### Point defects in crystals that contain zinc compared by maximum gap near the Fermi level and change in volume per atom

This covers 10 point defects in crystals that contain zinc. The maximum gap near the Fermi level and change in volume per atom in the table were all obtained from optB88-vdW calculations in SIESTA 5.4.2.

```
crystal	crystal structure	defect	max. gap near the Fermi level (eV)	change in volume (%)
Mg7ZnO8	P2/m	14.3% Li	3.9	-0.908
MgZn2O3	R3	8.33% Cl	1.5	6.478
MgZnCdS3	P3m1	Hg-doped, cell of 36 atoms	1.5	0.050
MgZn2CdS4	R3m	Ga-doped, cell of 32 atoms	1.2	1.654
ZnO	rock salt	6.25% N	0.9	-0.092
ZnTe	R3m	25% Cl, +2% biaxial strain in the (111) plane	0.6	-1.116
MgZn3S4	P3m1	25% As	0.5	3.384
ZnCdHgS3	P3m1	Cu-doped, +2% biaxial strain in the (0001) plane, cell of 24 atoms	0.4	-0.658
ZnCdO2	P3m1	La-doped, cell of 36 atoms	0.3	2.342
Zn2Cd3Te5	Imm2	10% Cl	0.2	-0.432
```

The change in volume per atom and the maximum gap near the Fermi level don't appear to be related in any obvious way here. At the top end for change in volume per atom is MgZn2O3 with 8.33% Cl with 6.478 %. At the bottom is ZnTe with 25% Cl with -1.116 %. Split the table by whether the crystals contain magnesium: the 5 that do average 2.132 % in change in volume per atom, the others 0.009 %.